The table lists the effective hole mass and band gap of 7 crystals that contain selenium, calculated with rMGGAC in VASP. The structures used here are those obtained from an earlier relaxation with r2SCAN. The mean atomic mass requires no calculation beyond the formula and is given for reference.

| crystal | mean atomic mass (u) | hole mass (mₑ) | band gap (eV) |
|---|---|---|---|
| Li2YSbTe2Se2 (P2/m) | 79.7 | 0.293 | 1.2 |
| Li2YSbSe4 (P2/m) | 67.6 | 0.327 | 1.8 |
| Li2YSbTe3Se (Pm) | 85.8 | 0.345 | 1.3 |
| Li2YSbTeSe3 (Pm) | 73.6 | 0.361 | 1.6 |
| Be4Se3O (P-43m) | 36.1 | 0.507 | 2.4 |
| Mg3ZnSe4 (P-43m) | 56.8 | 0.567 | 3.5 |
| YAgSe2 (P3m1) | 88.7 | 0.835 | 2.4 |

Band gap and effective hole mass broadly go together in this set, with a larger band gap usually matched by a larger effective hole mass. Li2YSbSe4 and Li2YSbTe3Se run against this tendency. The band gap of Li2YSbSe4 is larger (1.8 eV against 1.3 eV), yet its effective hole mass is smaller (0.327 mₑ against 0.345 mₑ).